A table of minimum direct gap and effective electron mass for crystals with the half-Heusler structure

The table gives calculated minimum direct gap and effective electron mass for 6 crystals with the half-Heusler structure. The calculations were done in FLEUR MaX-R8.1 at the LDA (VWN) level. All crystal structures come from an earlier relaxation with PBEsol. The mean atomic mass in the table is not a calculated result, since it follows directly from the formula.

\begin{tabular}{lrrr}
\hline
crystal & minimum direct gap (eV) & electron mass (mₑ) & mean atomic mass (u) \\
\hline
ZrPtGe & 1.855 & 1.126 & 120 \\
TaCoSn & 1.470 & 1.218 & 120 \\
LaNiSb & 0.829 & 0.523 & 106 \\
HfNiGe & 1.183 & 0.611 & 103 \\
VCoSn & 1.108 & 0.389 & 76 \\
LiZnP & 1.538 & 0.315 & 34 \\
\hline
\end{tabular}

Crystals with a higher mean atomic mass mostly also have a larger effective electron mass. One case that goes against this is LaNiSb compared with HfNiGe. With a mean atomic mass of 106 u against 103 u, LaNiSb has the higher mean atomic mass, but its effective electron mass of 0.523 mₑ is smaller than the 0.611 mₑ of HfNiGe. Of all the crystals in the table, TaCoSn has the largest effective electron mass (1.218 mₑ) and LiZnP the smallest (0.315 mₑ).